**Table of densities of states near the Fermi level for crystals that contain nitrogen**

Quantum ESPRESSO 7.5 was used with PBE to calculate densities of states near the Fermi level. The calculations cover 17 crystals that contain nitrogen. The table below gives the results. The crystal structures were relaxed beforehand with LDA. Mean atomic masses are taken from the chemical formulas. They are not outputs of the calculations.

| crystal | mean atomic mass (u) | DOS within 0.2 eV of the Fermi level (states/eV per atom) |
|---|---|---|
| TiN (rock salt) | 30.94 | 0.394 |
| Al2Ga2PN3 (Pmm2) | 33.30 | 0.044 |
| VCrMo2N4 (P-3m1) | 43.86 | 0.496 |
| Al2In2PN3 (Pmm2) | 44.57 | 0.077 |
| NbCrMo2N4 (P-3m1) | 49.10 | 0.431 |
| Mn6ZnAgN2 (P4/mmm) | 53.09 | 0.779 |
| LaNiBN (P4/nmm) | 55.60 | 0.394 |
| CrWMo2N4 (P-3m1) | 60.47 | 0.461 |
| Mn6ZnAuN2 (P4/mmm) | 62.00 | 0.733 |
| TaNbN2 (P3m1) | 75.47 | 0.247 |
| TaNbN2 (P-6m2) | 75.47 | 0.074 |
| ZrHfTaN3 (P3m1) | 82.11 | 0.334 |
| Ga4Sb3N (Amm2) | 82.27 | 0.272 |
| Hf3CN2 (P-3m1) | 95.92 | 0.259 |
| HfCrW2N2 (P4mm) | 104.36 | 0.344 |
| In4Sb3N (Amm2) | 104.82 | 0.288 |
| HfW2MoN2 (P4mm) | 111.69 | 0.317 |

- In this table, the mean atomic mass and the density of states near the Fermi level show no clear relation.
- Compare VCrMo2N4 with Al2In2PN3. Their mean atomic mass values, 43.86 u and 44.57 u, are nearly the same. Their density of states near the Fermi level values, 0.496 states/eV per atom and 0.077 states/eV per atom, are clearly different.
- The density of states near the Fermi level is highest for Mn6ZnAgN2 (0.779 states/eV per atom) and lowest for Al2Ga2PN3 (0.044 states/eV per atom).